The following table holds calculated values of the maximum atomic spin moments for 12 crystals of three elements. The calculations were done with PBE in FLEUR MaX-R8.1. The crystal structures had been relaxed with PBEsol before these calculations were made. The mean atomic mass is not a result of the calculations but follows directly from the formula.

```
crystal    structure  max. spin moment of an atom (μB)  mean atomic mass (u)
Mn2SeS          R-3m                             3.992                    55
BaMnAu2       P4/mmm                             3.982                   147
Fe3Co2Pt7      P-4m2                             3.079                   138
Fe2CoRh       P4/mmm                             2.953                    68
FePdPb4         I422                             2.626                   165
MnNiO3           R-3                             2.360                    32
InFeO3          R-3c                             2.115                    44
HfMn6Ge6      P6/mmm                             1.956                    73
Co5Ni4Pt        P3m1                             1.819                    72
Co5Ni4Ag        P3m1                             1.768                    64
V2ZnO4      I4_1/amd                             1.452                    33
CePtSn          Pnma                             0.456                   151
```

The largest maximum atomic spin moment in the table is found for Mn2SeS (3.992 μB), and the smallest for CePtSn (0.456 μB). No clear relation between the maximum atomic spin moment and the mean atomic mass can be seen in this table.